**Transverse speed of sound and formation energy in crystals that contain oxygen**

The transverse speed of sound and formation energy of 17 crystals that contain oxygen were calculated with SevenNet-l3i5+D3(BJ), using SevenNet 0.13.0, and are collected in the table.

```
crystal             transverse speed of sound (km/s)  formation energy (eV/atom)
Ba3SrSn4O8 (P1)                                  1.9                      -2.095
Si2GePbO8 (C2)                                   2.1                      -1.927
KPH2SeO3 (Cm)                                    2.2                      -1.501
HfZnO3 (C2/m)                                    2.4                      -2.678
HfTiPb2O6 (P4mm)                                 2.4                      -2.500
LiAsO3 (R-3c)                                    2.4                      -1.381
LaTaSn2O6 (C2/m)                                 2.5                      -2.350
Li2TaOF5 (P3_1)                                  2.7                      -3.126
Zn4SiGeO8 (I-4)                                  2.9                      -1.820
Ga3SbO6 (R3)                                     3.1                      -1.653
Ca4Al6SO12 (I-43m)                               3.5                      -3.034
Gd3YSc4O12 (Pm)                                  3.5                      -3.619
Ba3Hf2SnO9 (P-3m1)                               3.5                      -3.107
GdYSc2O6 (Pmn2_1)                                3.6                      -3.623
YScO3 (Pnma)                                     3.9                      -3.632
KNaTa2O6 (P4/mmm)                                4.0                      -2.711
YScAl2O6 (P-3m1)                                 4.5                      -3.307
```

The lowest formation energy in the table is that of YScO3 (-3.632 eV/atom), and the highest formation energy is that of LiAsO3 (-1.381 eV/atom). The data show a tendency for the formation energy to be lower in crystals whose transverse speed of sound is higher. Ga3SbO6 and HfZnO3 depart from this tendency. Ga3SbO6 has the higher transverse speed of sound (3.1 km/s against 2.4 km/s), yet its formation energy (-1.653 eV/atom) is higher than that of HfZnO3 (-2.678 eV/atom). The 4 crystals that contain yttrium have a mean formation energy of -3.545 eV/atom, the others one of -2.299 eV/atom.